## Effective electron mass, electron affinity and layer spacing in sheets that contain sulfur

The table below lists the effective electron mass, electron affinity and layer spacing of 8 sheets that contain sulfur, all calculated with PBE+D3(BJ) in Quantum ESPRESSO.

```
crystal             form  electron mass (mₑ)  electron affinity (eV)  layer spacing (Å)
GeSnS4          2 layers                0.40                   5.598               5.78
SnSeS           3 layers                0.36                   5.324               5.93
SnS2            5 layers                0.38                   5.240               5.81
Al2Cu2Bi2S3Cl8  2 layers                0.50                   4.915              11.63
Sb2TeSeS        2 layers                0.12                   4.557               9.45
Bi2Te2S         2 layers                0.08                   4.492               9.83
BiSbTe2S        2 layers                0.09                   4.377               9.75
GaInS2          2 layers                0.21                   4.363               7.96
```

The largest effective electron mass belongs to Al2Cu2Bi2S3Cl8 (0.50 mₑ), while Bi2Te2S has the smallest (0.08 mₑ). There is a general tendency in the table for a larger effective electron mass to go along with a larger electron affinity. Compare Al2Cu2Bi2S3Cl8 and SnSeS: the effective electron mass is larger for Al2Cu2Bi2S3Cl8 (0.50 mₑ, against 0.36 mₑ), while the electron affinity is smaller (4.915 eV, against 5.324 eV). Of the crystals in the table, 3 contain tellurium. Their mean effective electron mass is 0.10 mₑ, against 0.37 mₑ for the others.